Calculated values: mean nearest-neighbour distance, static permittivity and shear modulus of crystals that contain magnesium

For 12 crystals that contain magnesium, the mean nearest-neighbour distance, static permittivity and shear modulus given below were calculated with PBEsol using VASP.

```
crystal    structure  mean nearest-neighbour distance (Å)  static relative permittivity  shear modulus (GPa)
Mg3TeSeS        P3m1                                2.545                           7.6                14.46
K2Mg2SbP        Imma                                2.953                          13.3                16.32
MgZnSe2         P3m1                                2.475                           8.8                19.15
MgZnBeTe3       P3m1                                2.557                           9.6                20.18
Mg2ZnHgS4      I-42m                                2.383                           9.5                20.51
Mg4H7F          Amm2                                1.932                           9.6                34.50
BaMgC2O6        R-3m                                1.529                           9.5                34.95
MgAl4PbO8      F-43m                                1.971                          10.4                45.59
Mg4HfSiO8      F-43m                                1.870                           9.4                72.10
Mg2SiSnN4        I-4                                1.885                           9.4                76.65
MgZnGeO4        Imma                                1.872                          10.6                83.98
Mg2HfSnO6         R3                                2.036                          13.7                93.36
```

A larger mean nearest-neighbour distance tends to go with a lower shear modulus, although not in every case. One departure from the trend concerns Mg2HfSnO6 and BaMgC2O6. The mean nearest-neighbour distance is 2.036 Å for Mg2HfSnO6 and 1.529 Å for BaMgC2O6, while the shear modulus is 93.36 GPa and 34.95 GPa respectively, so the shear modulus of Mg2HfSnO6 is higher. Averaged over the 5 crystals that contain oxygen, the shear modulus is 66.00 GPa, compared with 28.82 GPa for the remaining entries.